### Values of ionisation energy, electron affinity and band gap for films that contain thallium

This table gives calculated ionisation energy, electron affinity and band gap for 12 films that contain thallium. The calculations used PBE and were run in VASP.

| crystal | crystal structure | film | ionisation energy (eV) | electron affinity (eV) | band gap (eV) |
|---|---|---|---|---|---|
| CsTlICl(110) | P4mm | 10.5 Å | 5.02 | 2.10 | 2.92 |
| RbTlSnF6(11-20) | P3m1 | 9.3 Å | 7.86 | 3.03 | 4.84 |
| TlBiS2(11-20) | R-3m | 8.3 Å | 4.80 | 3.23 | 1.57 |
| TlBiSe2(11-20) | R-3m | 8.6 Å | 4.70 | 3.52 | 1.18 |
| Tl2Ag2AsCl(100) | Pmn2_1 | 9.2 Å | 4.26 | 3.71 | 0.55 |
| CsTl2I3(110) | – | 10 Å, Tl at the surface | 5.58 | 3.80 | 1.78 |
| TiTl2As2S6(10-10) | P-3 | 11.4 Å | 4.93 | 3.91 | 1.02 |
| VTlC2(11-20) | R3m | 5.2 Å | 4.45 | 4.28 | 0.17 |
| TlAs(110) | zinc blende | 9.0 Å | 4.67 | 4.41 | 0.27 |
| Tl2CdSnTe4(100) | I-42m | 13.0 Å | 5.34 | 4.50 | 0.84 |
| TlSe(101) | I4/mcm | 5.4 Å | 5.39 | 4.53 | 0.86 |
| Tl2AsP(110) | – | 9 Å, P at the surface | 4.90 | 4.56 | 0.34 |

A larger band gap tends to go with a smaller electron affinity, although the relation is not strict. The tendency does not hold for TlSe(101) and VTlC2(11-20): TlSe(101) has the larger band gap of the two, 0.86 eV against 0.17 eV, but its electron affinity, 4.53 eV, is larger than that of VTlC2(11-20), 4.28 eV. Among these crystals, Tl2AsP(110) shows the largest electron affinity (4.56 eV), while CsTlICl(110) shows the smallest (2.10 eV).